**Table of longitudinal speed of sound, Poisson's ratio, elastic constant C13 and shear modulus for crystals that contain manganese**

UPET calculations with PET-OMat-S supplied the longitudinal speed of sound, Poisson's ratio, elastic constant C13 and shear modulus of the 13 crystals that contain manganese tabulated below.

\begin{tabular}{lrrrrr}
\hline
crystal & structure & longitudinal speed of sound (km/s) & Poisson's ratio & C13 (GPa) & shear modulus (GPa) \\
\hline
MnCoB2 & I-4m2 & 8.2 & 0.2803 & 178.88 & 144.5 \\
MnFe2Co & P-6m2 & 6.3 & 0.2350 & 106.65 & 127.2 \\
Mn4Co3Pt & P4/mmm & 5.6 & 0.3286 & 182.89 & 79.1 \\
NbMnSb2 & P-3m1 & 4.5 & 0.2573 & 74.41 & 50.5 \\
MnIn2Ni & P4/mmm & 3.8 & 0.3026 & 67.10 & 34.3 \\
MnB & I4\_1/amd & 8.3 & 0.2291 & 132.85 & 160.6 \\
MnZnGe & P4/nmm & 4.9 & 0.2964 & 60.25 & 50.5 \\
MnFe2Pt5 & I4/mmm & 4.4 & 0.3278 & 177.00 & 79.6 \\
Mn3Co & P4/mmm & 5.3 & 0.3071 & 114.48 & 60.9 \\
Mn2NiPd & P4/mmm & 4.8 & 0.3376 & 132.61 & 47.9 \\
Sr3Mn2O8 & R-3m & 5.2 & 0.3191 & 55.29 & 32.2 \\
Mn5Co4Pt & P4/mmm & 5.7 & 0.3196 & 176.40 & 81.1 \\
MnNiPt & P3m1 & 4.1 & 0.3221 & 87.03 & 54.5 \\
\hline
\end{tabular}

In this set the elastic constant C13 is highest for Mn4Co3Pt (182.89 GPa) and lowest for Sr3Mn2O8 (55.29 GPa). Crystals with a higher shear modulus tend to have a higher elastic constant C13 as well. Against the trend, MnB combines a higher shear modulus than Mn4Co3Pt (160.6 GPa versus 79.1 GPa) with a lower elastic constant C13 (132.85 GPa versus 182.89 GPa). Likewise, MnNiPt has a higher shear modulus than Mn2NiPd (54.5 GPa compared with 47.9 GPa), while its elastic constant C13 is lower, at 87.03 GPa against 132.61 GPa. A mean elastic constant C13 of 151.86 GPa holds for the 5 crystals that contain cobalt. For the remaining crystals it is 98.32 GPa.